# Table of mean nearest-neighbour distance and minimum direct gap for crystals of three elements

This table gives the mean nearest-neighbour distance and minimum direct gap for 21 crystals of three elements. The values come from calculations with PBEsol, done in ABINIT. The mean atomic mass is not a result of the calculations. It follows from the formula.

```
crystal                    mean atomic mass (u)  mean nearest-neighbour distance (Å)  minimum direct gap (eV)
ZnGeAs2 (I-42d)                           71.96                                2.437                      0.2
Ga3P2N (Imm2)                             47.52                                2.098                      0.3
Al4Sb3P (P-4m2)                           63.02                                2.570                      0.7
Ga2AsP (I-42d)                            61.34                                2.383                      1.1
Al4AsP3 (P-43m)                           34.47                                2.383                      1.2
LiCuBr2 (Pmn2_1)                          57.57                                2.442                      1.4
AlCuS2 (P6_3/mmc)                         38.66                                2.192                      1.5
SiSn3O8 (P2)                              42.68                                1.900                      1.6
ScAlN2 (P-6m2)                            24.99                                2.030                      1.8
Rb2PtCl4 (P4/mmm)                         72.55                                2.606                      1.9
SrTiO3 (P4/mbm)                           36.70                                2.105                      1.9
ScNbO4 (P-4m2)                            33.64                                2.003                      2.2
SrTiO3 (Amm2)                             36.70                                2.068                      2.3
HfTiO4 (P-4m2)                            48.39                                1.979                      2.4
LiNbO3 (R-3c)                             29.57                                1.968                      2.7
Zn2BeS3 (R3m)                             39.33                                2.204                      2.8
SrZrO3 (cubic perovskite)                 45.37                                2.235                      3.6
ZrHfO4 (R-3m)                             55.62                                2.176                      3.6
Al2GaN3 (P-3m1)                           27.62                                2.042                      4.0
ScAsO4 (I-4)                              30.65                                1.727                      4.8
NaMgF3 (cubic perovskite)                 20.86                                2.118                      6.4
```

The mean nearest-neighbour distance of Rb2PtCl4 is 2.606 Å, the largest in the table. The mean nearest-neighbour distance of ScAsO4 is 1.727 Å, the smallest. The table shows a link between the two properties. A higher mean atomic mass mostly comes with a larger mean nearest-neighbour distance. The tendency fails for SiSn3O8 and NaMgF3. Of the two, SiSn3O8 has the higher mean atomic mass, with 42.68 u against 20.86 u. But the mean nearest-neighbour distance of SiSn3O8 is smaller: 1.900 Å against 2.118 Å.